# Table of volume per atom and density of states near the Fermi level, crystals of space group P-6m2

Calculations with PBE in Quantum ESPRESSO were carried out for 10 crystals of space group P-6m2. The table gives the resulting volume per atom and density of states near the Fermi level. It should be recorded that these results do not show which of the crystals can actually be prepared. Some are known only from calculation.

| crystal | volume per atom (Å³) | DOS within 0.2 eV of the Fermi level (states/eV per atom) |
|---|---|---|
| V2W3N5 | 9.7 | 0.4 |
| In2NiCu2Ag | 16.3 | 0.3 |
| OsBC | 9.4 | 0.7 |
| Ni2Cu3Ag3 | 14.8 | 0.5 |
| Nb4AlCdC2 | 15.3 | 0.4 |
| MoPH | 11.3 | 0.3 |
| CuBC | 8.5 | 0.1 |
| Cu6PtIr | 12.8 | 0.6 |
| InNi3AgBi | 16.5 | 0.6 |
| MgTaHg6 | 21.5 | 0.5 |

The table does not suggest any clear connection between the volume per atom and the density of states near the Fermi level. The mean volume per atom is 11.1 Å³ among the 3 crystals that contain carbon and 14.7 Å³ among those that do not.

For In2NiCu2Ag and InNi3AgBi the volume per atom is 16.3 Å³ and 16.5 Å³, nearly equal, whereas the density of states near the Fermi level is clearly different, 0.3 states/eV per atom and 0.6 states/eV per atom. MgTaHg6 shows the largest volume per atom, 21.5 Å³, whereas CuBC shows the smallest, 8.5 Å³.